### Computed maximum shift of a host atom and defect formation energy for lanthanum interstitials

Listed below are 8 lanthanum interstitials together with their maximum shift of a host atom and defect formation energy. These quantities were computed at the MACE-MPA-0 level, and MACE 0.3.16 was used for all calculations.

| crystal | crystal structure | defect | max. shift of a host atom (Å) | defect formation energy (eV) |
|---|---|---|---|---|
| CaLaCu4Ge4 | C2/m | La interstitial, cell of 31 atoms | 4.260 | 1.577 |
| NaLaNi4Si2 | P-6m2 | La interstitial, cell of 33 atoms | 3.973 | -2.230 |
| CaLa2S4 | I-42d | La interstitial, cell of 29 atoms | 2.937 | 3.437 |
| LaCe2O3 | P-3m1 | La interstitial, cell of 25 atoms | 1.968 | 6.983 |
| LaYTa2O8 | P2 | La interstitial, cell of 25 atoms | 1.077 | 3.765 |
| LaSn3 | Cu3Au type | La interstitial, cell of 33 atoms | 0.591 | 0.348 |
| LaB6 | Pm-3m | La interstitial, cell of 29 atoms | 0.553 | 12.973 |
| La2O3 | C2/m | La interstitial, −2.4% biaxial strain in the (10-10) plane, cell of 31 atoms | 0.278 | 12.972 |

The largest maximum shift of a host atom in the table is found for the La interstitial in CaLaCu4Ge4 (4.260 Å), and the smallest for the La interstitial in La2O3 (0.278 Å). A larger maximum shift of a host atom is generally accompanied by a lower defect formation energy, although the trend is not strict. Contrary to this tendency, the La interstitial in CaLa2S4 has a larger maximum shift of a host atom than the La interstitial in LaSn3 (2.937 Å against 0.591 Å), while its defect formation energy is higher (3.437 eV against 0.348 eV). Averaged over the 3 crystals that contain oxygen, the maximum shift of a host atom is 1.108 Å. For the rest of the table, the average is 2.463 Å. The energies reported for the defects, which are all neutral, correspond to the exchange of atoms with the pure elements.